## Calculated maximum zone-centre phonon frequency without LO shift, minimum optical phonon frequency and volume per atom of crystals that contain copper

The maximum zone-centre phonon frequency without LO shift, minimum optical phonon frequency and volume per atom of 9 crystals that contain copper are shown below. They were computed with UPET at the PET-MAD-S 1.6 level.

```
crystal    structure  max. phonon at Γ, no LO shift (cm⁻¹)  min. optical phonon at Γ (cm⁻¹)  volume per atom (Å³)
CuSn          P4/mmm                                105.15                             52.6                 18.38
Cu2Ru      CdI2 type                                225.50                             99.7                 12.41
CuGeAsTe         R3m                                245.07                             52.0                 24.71
Ta2AlCu         Pmmm                                349.12                             61.0                 15.54
Al2CuPt         P3m1                                379.40                             88.2                 14.52
TiCu4Ru        F-43m                                390.29                            108.5                 12.43
Be2GaCuS4      I-42m                                563.32                            118.2                 16.45
AlCuMo2O8         P2                                826.14                            116.3                 10.25
CuCSN         P6_3mc                               2004.60                             31.2                 16.95
```

- Most crystals with a larger volume per atom show a lower minimum optical phonon frequency.
- The tendency does not hold for Be2GaCuS4 and Cu2Ru. The volume per atom of Be2GaCuS4 is larger: 16.45 Å³ against 12.41 Å³. But its minimum optical phonon frequency is higher: 118.2 cm⁻¹ against 99.7 cm⁻¹.
- The volume per atom of CuGeAsTe is 24.71 Å³. This is the largest value in the table. The volume per atom of AlCuMo2O8 is the smallest, at 10.25 Å³.